## Longitudinal speed of sound, bulk modulus and Poisson's ratio: crystals that contain sodium

We calculated the longitudinal speed of sound, bulk modulus and Poisson's ratio of 8 crystals that contain sodium with SevenNet-0, using SevenNet 0.13.0. The table collects the results.

```
crystal    structure  longitudinal speed of sound (km/s)  bulk modulus (GPa)  Poisson's ratio
NaCaO2        P4/mmm                               6.425                71.7            0.297
Na2NbSbO6      Fm-3m                               7.956               167.8            0.260
NaBiO3           R3c                               4.744                86.7            0.268
Na6I5Cl         C2/m                               2.692                15.2            0.294
Na6BiSb        P-6m2                               2.822                16.9            0.339
NaSn2HO5          Cm                               4.294                53.2            0.307
NaNO3           R-3c                               4.478                27.5            0.311
NaInS         P4/mmm                               2.968                17.2            0.277
```

Crystals with a higher longitudinal speed of sound mostly have a higher bulk modulus too. Compare NaCaO2 and NaBiO3. The longitudinal speed of sound of NaCaO2 is higher, 6.425 km/s against 4.744 km/s, but its bulk modulus is lower: 71.7 GPa against 86.7 GPa. Of the crystals here, 5 contain oxygen. The longitudinal speed of sound averages 5.579 km/s among them and 2.827 km/s among the rest.